### Computed band gap, energy above the bulk and electron affinity of sheets that contain oxygen

Below are the band gap, energy above the bulk and electron affinity of 6 sheets that contain oxygen. These were computed, not measured. We used PBE+D3(BJ) as run in GPAW 26.7.0.

<table>
<tr><th>crystal</th><th>form</th><th>band gap (eV)</th><th>energy above the bulk (J/m²)</th><th>electron affinity (eV)</th></tr>
<tr><td>MnC2O6</td><td>single layer</td><td>1.8</td><td>0.1</td><td>6.628</td></tr>
<tr><td>NbI2O</td><td>2 layers</td><td>0.8</td><td>0.3</td><td>4.449</td></tr>
<tr><td>BiIO</td><td>3 layers</td><td>1.6</td><td>0.3</td><td>4.729</td></tr>
<tr><td>PtO2</td><td>5 layers</td><td>1.4</td><td>0.5</td><td>5.548</td></tr>
<tr><td>AsPO4</td><td>single layer</td><td>4.4</td><td>0.8</td><td>4.300</td></tr>
<tr><td>Hg6Si2O7</td><td>2 layers</td><td>1.8</td><td>1.0</td><td>3.946</td></tr>
</table>

Of all the crystals, MnC2O6 reached the largest electron affinity: 6.628 eV. Hg6Si2O7 had the smallest electron affinity: 3.946 eV. We saw a tendency in the table. Where the electron affinity was larger, the energy above the bulk was mostly lower. The tendency failed for PtO2 and NbI2O. PtO2 had a larger electron affinity (5.548 eV against 4.449 eV). But its energy above the bulk of 0.5 J/m² was higher than the 0.3 J/m² of NbI2O.